### Data brief: change in volume per atom, distance to the site's neighbours, maximum gap near the Fermi level and substitution energy of zirconium-doped crystals

For 10 zirconium-doped crystals, the change in volume per atom, distance to the site's neighbours, maximum gap near the Fermi level and substitution energy were calculated with PBE using the unnamed code. The results are tabulated below.

| crystal | crystal structure | defect | change in volume (%) | mean distance to neighbours (Å) | max. gap near the Fermi level (eV) | substitution energy (eV) |
|---|---|---|---|---|---|---|
| Na3VO4 | I-42m | Zr-doped, cell of 32 atoms | 3.568 | 1.973 | 3.74 | 1.832 |
| TiO2 | Pbca | Zr-doped, cell of 48 atoms | 1.468 | 2.087 | 2.45 | −0.832 |
| InAlN2 | I-42d | Zr-doped, cell of 32 atoms | 0.786 | 2.102 | 1.47 | −2.196 |
| Sc3GaO6 | R-3 | Zr-doped, cell of 40 atoms | 0.935 | 2.128 | 4.11 | 1.884 |
| AlGaIn2O6 | P-6m2 | Zr-doped, cell of 30 atoms | 0.874 | 2.164 | 1.87 | −3.795 |
| HfGeO4 | I4_1/a | Zr-doped, cell of 24 atoms | 0.259 | 2.222 | 3.99 | 0.119 |
| ScTaO4 | C2/c | Zr-doped, cell of 24 atoms | 0.307 | 2.240 | 3.67 | 1.422 |
| HfSnO4 | I4_1/amd | Zr-doped, cell of 24 atoms | 0.271 | 2.257 | 2.48 | 0.107 |
| YSc2In2N5 | R3m | Zr-doped, cell of 40 atoms | −0.989 | 2.289 | 1.05 | 0.020 |
| Na3ScCl6 | P2_1/c | Zr-doped, cell of 40 atoms | 0.725 | 2.559 | 3.89 | 2.029 |

A larger maximum gap near the Fermi level tended to go with a higher substitution energy. Zr-doped AlGaIn2O6 (maximum gap near the Fermi level 1.87 eV, substitution energy −3.795 eV) and Zr-doped YSc2In2N5 (maximum gap near the Fermi level 1.05 eV, substitution energy 0.020 eV) did not fit: the crystal with the larger maximum gap near the Fermi level had the lower substitution energy. Across the table, the maximum gap near the Fermi level ranged from 1.05 eV for Zr-doped YSc2In2N5 to 4.11 eV for Zr-doped Sc3GaO6. The mean maximum gap near the Fermi level was 1.46 eV for the 3 crystals that contain indium and 3.48 eV for all other entries.